Volume per atom and density for crystals that contain phosphorus

We calculated the volume per atom and density of 7 crystals that contain phosphorus with AM05, using VASP. The values are collected below. Only the mean atomic mass is not a calculated value. It is derived from the formula.

```
crystal    structure  mean atomic mass (u)  volume per atom (Å³)  density (g/cm³)
TaP           I4_1md                105.96                 15.36             11.5
LaRu2P2       I4/mmm                 80.60                 16.98              7.9
InP      zinc blende                 72.90                 25.51              4.7
SrMn2P2        P-3m1                 51.89                 17.39              5.0
GaP      zinc blende                 50.35                 20.14              4.2
MgGeP2         I-42d                 39.72                 22.02              3.0
BPO4             I-4                 17.63                 10.88              2.7
```

Across the table the density ranges from 2.7 g/cm³ for BPO4 to 11.5 g/cm³ for TaP. The density and the mean atomic mass tend to rise together: where the density is higher, the mean atomic mass is usually higher.

SrMn2P2 and InP break the pattern. SrMn2P2 has the higher density, 5.0 g/cm³ to 4.7 g/cm³, but its mean atomic mass is lower, 51.89 u to 72.90 u. InP has the heavier atoms but still the lower density. The reason is its volume per atom of 25.51 Å³, against 17.39 Å³ for SrMn2P2. Density is mass over volume, and here the volume difference dominates.